### Calculated Poisson's ratio, elastic constant C33 and longitudinal speed of sound of crystals that contain silicon

The table below lists the Poisson's ratio, elastic constant C33 and longitudinal speed of sound of 7 crystals that contain silicon, all calculated with PBE in Quantum ESPRESSO 7.5.

```
crystal,structure,Poisson's ratio,C33 (GPa),longitudinal speed of sound (km/s)
Si3N4,P6_3/m,0.28,521.40,11.21
CrSi2,P6_422,0.18,409.53,8.97
Mg2SiSnN4,I-4,0.27,182.37,7.68
Si9Sn,I-4,0.22,139.11,7.41
Zn3Si2GeN6,P31m,0.27,343.49,7.31
Si7Sn,I-42m,0.22,133.82,7.15
SiGeS4,I-4,0.20,41.07,4.04
```

In terms of elastic constant C33, the table spans from SiGeS4, at 41.07 GPa, up to Si3N4, at 521.40 GPa. A higher longitudinal speed of sound generally goes along with a higher elastic constant C33 in this set. An example of an exception is provided by Mg2SiSnN4 and Zn3Si2GeN6. The longitudinal speed of sound is higher for Mg2SiSnN4 (7.68 km/s) than for Zn3Si2GeN6 (7.31 km/s), but the elastic constant C33 is lower for Mg2SiSnN4, at 182.37 GPa against 343.49 GPa. The mean elastic constant C33 is 151.77 GPa among the 3 crystals that contain tin and 328.87 GPa among the remaining ones.